## Computed defect formation energy and gap between filled and empty levels across tellurium vacancies

For each of 8 tellurium vacancies, the defect formation energy and gap between filled and empty levels were calculated with PBE, using VASP, and are entered in the table.

| crystal | crystal structure | defect | defect formation energy (eV) | gap between filled and empty levels (eV) |
|---|---|---|---|---|
| MgCd3HgTe5 | Imm2 | Te vacancy (site 3 of 5), cell of 29 atoms | 2.783 | 0.9 |
| GaTe | – | Te vacancy, sheet, cell of 35 atoms | 2.464 | 0.5 |
| Bi3SbTe6 | – | Te vacancy (site 5 of 6), sheet, cell of 19 atoms | 1.319 | 0.4 |
| Bi2Sb2Te5Se | Cm | Te vacancy (site 3 of 5), cell of 29 atoms | 1.351 | 0.4 |
| GeBi2Te2Se2 | – | Te vacancy (6-fold site), sheet, cell of 27 atoms | 1.392 | 0.2 |
| Rb2TeCl6 | Fm-3m | Te vacancy, cell of 35 atoms | 6.577 | 0.2 |
| HfTeS | – | Te vacancy, sheet, cell of 35 atoms | 2.189 | 0.0 |
| SnPbTeS | R3m | Te vacancy, cell of 27 atoms | 1.958 | 0.0 |

No clear trend links the defect formation energy to the gap between filled and empty levels here.

All defects here are neutral, and their energies are for exchange of atoms with the pure elements.